Crystals that contain aluminium: calculated density, mean nearest-neighbour distance and formation energy

We calculated density, mean nearest-neighbour distance and formation energy for 7 crystals that contain aluminium. The method was PET-OMAD-S, and the program was UPET. Unlike the other columns, the mean atomic mass follows from the formula and was not calculated.

| crystal | structure | density (g/cm³) | mean atomic mass (u) | mean nearest-neighbour distance (Å) | formation energy (eV/atom) |
|---|---|---|---|---|---|
| Nb6AlBi | Pm-3 | 9.18 | 99.2 | 2.6357 | -0.1111 |
| AlAgTe2 | R-3m | 6.79 | 97.5 | 2.8495 | -0.2111 |
| AlGa2InSb4 | Pm | 5.30 | 96.0 | 2.6687 | -0.0971 |
| AlGaInSb2P | C222_1 | 4.91 | 81.0 | 2.5540 | -0.1643 |
| Al2TeS | P4/mmm | 4.25 | 53.4 | 2.7476 | -0.3160 |
| YAlBN3 | P3m1 | 4.18 | 28.1 | 1.7886 | -0.8006 |
| Al7InN8 | P3m1 | 3.90 | 26.0 | 1.9067 | -1.2611 |

The density and the mean atomic mass put the crystals in the same order. There is no exception. For the density, Al7InN8 marks the low end of the table and Nb6AlBi the high end.